Table of maximum atomic spin moment, degree of spin polarisation near the Fermi level and density of states near the Fermi level for crystals that contain iron

The table lists the maximum atomic spin moment, degree of spin polarisation near the Fermi level and density of states near the Fermi level of 9 crystals that contain iron. I calculated all values with PBEsol in VASP 6.6.1.

```
crystal             max. spin moment of an atom (μB)  degree of spin polarisation (%)  DOS within 0.2 eV of the Fermi level (states/eV per atom)
FeCo2Ni (Pmmm)                                   2.4                               68                                                       1.12
MnFe2Ni3 (P4/mmm)                                2.5                               24                                                       1.03
FeGe (zinc blende)                               1.8                               72                                                       1.89
FeNi (I4_1/amd)                                  2.5                               66                                                       1.03
Mn3FeTe4 (P-3m1)                                 3.5                                9                                                       0.76
FeRuBi2O6 (Cm)                                   3.4                               46                                                       0.66
In2FeF4 (I4/mmm)                                 3.6                               99                                                       0.72
CeFeRu (Imma)                                    1.8                               33                                                       1.37
InFe2O4 (R-3m)                                   3.8                               87                                                       0.53
```

Crystals with a larger maximum atomic spin moment mostly have a lower density of states near the Fermi level. The tendency does not hold for Mn3FeTe4 and FeRuBi2O6. With 3.5 μB against 3.4 μB, Mn3FeTe4 has the larger maximum atomic spin moment, but its density of states near the Fermi level, 0.76 states/eV per atom, is higher than that of FeRuBi2O6, 0.66 states/eV per atom.